**Crystals that contain tantalum: calculated formation energies**

The table below lists the formation energies of 7 crystals that contain tantalum, calculated with PBE+D3(BJ) in GPAW. The mean atomic mass column needs no calculation, since it is fixed by the formula of each crystal.

```
crystal            formation energy (eV/atom)  mean atomic mass (u)
TaWMo2S8 (Pmm2)                         −1.04                  67.8
TaW3Se4S4 (P3m1)                        −0.80                  98.0
TaReW2Se8 (Pmm2)                        −0.53                 113.9
TaWS4 (P2/m)                            −0.92                  82.2
ZrTaNbPtS8 (P2/m)                       −1.03                  68.1
TaBiI (P3m1)                             0.05                 172.3
TaSbCl8 (P2)                            −1.26                  58.6
```

The mean atomic mass and the formation energy put the crystals in identical order, with no exception. The highest formation energy in the table, 0.05 eV/atom, is found for TaBiI. At the other end, TaSbCl8 has the lowest formation energy, −1.26 eV/atom. Averaged over the 4 crystals that contain sulfur, the formation energy is −0.95 eV/atom. For the remaining crystals the mean is −0.58 eV/atom.